Here we have 8 films that contain scandium, and for each of them the band gap, ionisation energy and electron affinity as calculated with r2SCAN. The calculations were run in VASP. The geometry of each crystal comes from an earlier relaxation with PBEsol.

```
crystal          crystal structure    film  band gap (eV)  ionisation energy (eV)  electron affinity (eV)
YScAlN3(11-20)                P3m1   8.0 Å           1.05                   3.217                   2.167
Sc2GaN3(010)                  Immm   6.7 Å           1.37                   4.164                   2.791
Sc2BiBrO4(101)              P4/mmm  10.8 Å           3.01                   5.737                   2.730
ScInN2(110)                 P4/mmm  11.4 Å           0.42                   3.859                   3.441
Y2Sc3N5(110)                I4/mmm   7.0 Å           0.56                   3.312                   2.747
YScIn2N4(010)                   Cm   8.3 Å           0.32                   3.976                   3.652
ScAlN2(110)                 P4/mmm  12.9 Å           1.61                   3.751                   2.143
ScGaInN3(11-20)               P3m1   9.5 Å           0.22                   4.577                   4.353
```

- Of all the crystals listed, Sc2BiBrO4(101) has the largest band gap (3.01 eV) and ScGaInN3(11-20) the smallest (0.22 eV).
- On the whole, crystals with a larger electron affinity have a smaller band gap, though there are exceptions.
- One exception is Sc2GaN3(010) compared with YScAlN3(11-20). Although the electron affinity of Sc2GaN3(010) is larger, at 2.791 eV against 2.167 eV, its band gap of 1.37 eV is larger than the 1.05 eV of YScAlN3(11-20).
- Compare Sc2BiBrO4(101) with Y2Sc3N5(110). The electron affinity is almost equal (2.730 eV against 2.747 eV), while the band gap is 3.01 eV for the one and 0.56 eV for the other.
- Averaged over the 3 crystals that contain indium, the band gap comes to 0.32 eV. For the remaining crystals the mean is 1.52 eV.